Substitution energy and change in volume per atom for a set of point defects in crystals that contain oxygen

For this part of the work we calculated the substitution energy and change in volume per atom of 8 point defects in crystals that contain oxygen, using PBEsol as implemented in the unnamed code, and the results are collected in the table below.

| crystal | crystal structure | defect | substitution energy (eV) | change in volume (%) |
|---|---|---|---|---|
| ZnAg2SiO4 | Pc | Au-doped, cell of 32 atoms | 4.0 | 1.5 |
| PbTiO3 | P4mm | Te-doped, cell of 40 atoms | 3.4 | −0.8 |
| AlGa3O6 | Cm | Si-doped, cell of 30 atoms | −0.5 | 0.6 |
| LiCr3O8 | Pnnm | Be-doped, cell of 48 atoms | 0.2 | −0.7 |
| Zr2HfTiO8 | P2 | F-doped, cell of 48 atoms | 0.4 | 0.7 |
| Hf3TiO8 | P-43m | Nb-doped, cell of 48 atoms | 2.3 | 0.3 |
| TiO2 | Pnma | Er-doped, cell of 24 atoms | 2.2 | 4.8 |
| Ba2ZrHfO6 | P4/mmm | Sc-doped, cell of 40 atoms | 2.7 | 0.1 |

Among these crystals, Er-doped TiO2 has the largest change in volume per atom, at 4.8 %, while Te-doped PbTiO3 has the smallest, at −0.8 %. We see no clear relation between the change in volume per atom and the substitution energy in this table.

All defects considered here are neutral, with energies given for atoms exchanged with the pure elements.